Here we look at 12 crystals of space group I-42d. For each of them the table gives the transverse speed of sound, elastic constant C33 and elastic constant C44, calculated with PET-OMAD-S in UPET.

| crystal | transverse speed of sound (km/s) | C33 (GPa) | C44 (GPa) |
|---|---|---|---|
| LiAlS2 | 3.212 | 64.2 | 32.57 |
| BSi2Sb | 3.647 | 142.6 | 74.93 |
| MgGeAs2 | 2.431 | 68.2 | 32.49 |
| MgSnAs2 | 2.152 | 65.8 | 28.56 |
| LiBS2 | 4.172 | 83.0 | 53.66 |
| CuInS2 | 2.151 | 89.8 | 34.84 |
| CdCN2 | 1.699 | 149.9 | 12.47 |
| SiGe2Pb | 2.096 | 79.5 | 34.33 |
| SiS2 | 2.523 | 46.0 | 30.78 |
| BSi2As | 4.500 | 175.2 | 95.24 |
| MgSiAs2 | 2.548 | 64.3 | 37.75 |
| Y2CdS4 | 2.461 | 96.9 | 26.43 |

Among the crystals in the table, BSi2As has the highest transverse speed of sound (4.500 km/s), and CdCN2 has the lowest transverse speed of sound (1.699 km/s). Crystals with a higher elastic constant C44 tend to have a higher transverse speed of sound as well. An exception is CuInS2. Its elastic constant C44 (34.84 GPa) is higher than that of SiS2 (30.78 GPa), while its transverse speed of sound (2.151 km/s) is lower than that of SiS2 (2.523 km/s). SiGe2Pb and Y2CdS4 also go against the tendency. SiGe2Pb has the higher elastic constant C44 of the two, 34.33 GPa compared with 26.43 GPa, but its transverse speed of sound of 2.096 km/s is lower than the 2.461 km/s of Y2CdS4. The 3 crystals that contain boron have a mean transverse speed of sound of 4.106 km/s, while the others average 2.364 km/s.